Results for crystals that contain magnesium (mean nearest-neighbour distance and effective electron mass)

I calculated the mean nearest-neighbour distance and effective electron mass of 13 crystals that contain magnesium with LDA, using SIESTA, and the values are collected in the table below.

| crystal | mean nearest-neighbour distance (Å) | electron mass (mₑ) |
|---|---|---|
| MgHg2PbTe4 (R3m) | 2.83 | 0.1 |
| Ca2MgSe3 (P-3m1) | 2.82 | 0.4 |
| Mg7PbTe2Se6 (Amm2) | 2.60 | 0.7 |
| Mg2ZnCd3Te2Se4 (Cm) | 2.55 | 0.1 |
| MgZnCdTeSe2 (Cmc2_1) | 2.52 | 0.1 |
| Mg5TeSe2S2 (R3m) | 2.52 | 0.2 |
| Mg5Se2S3 (R3m) | 2.47 | 0.2 |
| Mg2ZnCdS4 (Pm) | 2.39 | 0.2 |
| Mg3PH3 (Pm-3m) | 2.38 | 0.3 |
| MgZn3S4 (Pmm2) | 2.33 | 0.2 |
| MgZn2CdSn2O8 (C2/m) | 2.02 | 0.2 |
| Mg2GeSnN4 (Pc) | 1.94 | 0.2 |
| Mg2GeO4 (spinel) | 1.87 | 0.3 |

I looked for a trend between effective electron mass and mean nearest-neighbour distance, but the values look scattered.